For 12 crystals that contain yttrium, the transverse speed of sound, mean nearest-neighbour distance and bulk modulus were calculated with SevenNet-0 in SevenNet 0.13.0 and are given in the table.

```
crystal             transverse speed of sound (km/s)  mean nearest-neighbour distance (Å)  bulk modulus (GPa)
LaYSi2O7 (C2)                                   3.29                                 1.77                 122
ThYNi4B4C2 (Cmmm)                               2.70                                 1.88                 199
LaYCu2O4 (C2/m)                                 2.24                                 1.96                 104
LaYAl2O6 (P4/mmm)                               4.29                                 2.03                 193
Y4Ti3NiO12 (P-1)                                3.30                                 2.06                 164
Y2Sc4AlIn3N10 (C2)                              3.74                                 2.22                 172
YSc3InN5 (R3m)                                  4.02                                 2.30                 179
Y3In2N5 (Immm)                                  3.44                                 2.41                 158
La3YTe4O4 (C2)                                  2.13                                 2.56                  83
GdY2Fe9 (R3m)                                   2.14                                 2.58                  89
Y3Ga2Ir2Sb2 (C2/m)                              1.57                                 2.70                  82
YZn (CsCl type)                                 1.91                                 3.10                  61
```

Most crystals with a higher bulk modulus also show a higher transverse speed of sound. ThYNi4B4C2 and Y2Sc4AlIn3N10 are one exception to this tendency: ThYNi4B4C2 has the higher bulk modulus (199 GPa against 172 GPa), yet its transverse speed of sound is lower (2.70 km/s against 3.74 km/s). Averaged over the 3 crystals that contain indium, the bulk modulus is 170 GPa. The remaining crystals average 122 GPa. Of all entries, ThYNi4B4C2 has the highest bulk modulus (199 GPa) and YZn the lowest bulk modulus (61 GPa).